Films that contain boron: density of states near the Fermi level and work function

For each of 9 films that contain boron, the table shows the density of states near the Fermi level and work function. These are calculated values (r2SCAN, GPAW). The crystal structures were relaxed beforehand with PBE.

```json
[
  {"crystal": "Co2MoB4(001)", "crystal structure": "Immm", "film": "18.6 Å", "DOS within 0.2 eV of the Fermi level (states/eV per atom)": 0.3, "work function (eV)": 5.0},
  {"crystal": "Be2B(110)", "crystal structure": "antifluorite", "film": "9.7 Å", "DOS within 0.2 eV of the Fermi level (states/eV per atom)": 0.2, "work function (eV)": 4.8},
  {"crystal": "MoB2(11-20)", "crystal structure": "R-3m", "film": "7.5 Å", "DOS within 0.2 eV of the Fermi level (states/eV per atom)": 0.4, "work function (eV)": 4.8},
  {"crystal": "V2B3(001)", "crystal structure": "Cmcm", "film": "10.4 Å", "DOS within 0.2 eV of the Fermi level (states/eV per atom)": 0.4, "work function (eV)": 4.8},
  {"crystal": "WB(001)", "crystal structure": "Cmcm", "film": "7.8 Å", "DOS within 0.2 eV of the Fermi level (states/eV per atom)": 0.6, "work function (eV)": 4.6},
  {"crystal": "B3SbP2(110)", "crystal structure": "–", "film": "10 Å, Sb at the surface", "DOS within 0.2 eV of the Fermi level (states/eV per atom)": 0.1, "work function (eV)": 4.0},
  {"crystal": "YB4(100)", "crystal structure": "P4/mbm", "film": "10.6 Å", "DOS within 0.2 eV of the Fermi level (states/eV per atom)": 0.2, "work function (eV)": 3.7},
  {"crystal": "Ta2Nb3B5(001)", "crystal structure": "–", "film": "8 Å, Ta at the surface", "DOS within 0.2 eV of the Fermi level (states/eV per atom)": 0.2, "work function (eV)": 3.6},
  {"crystal": "MnBe3B2(111)", "crystal structure": "–", "film": "11 Å, Mn at the surface", "DOS within 0.2 eV of the Fermi level (states/eV per atom)": 0.4, "work function (eV)": 3.6}
]
```

Sorting by work function leaves the density of states near the Fermi level scattered without a visible pattern.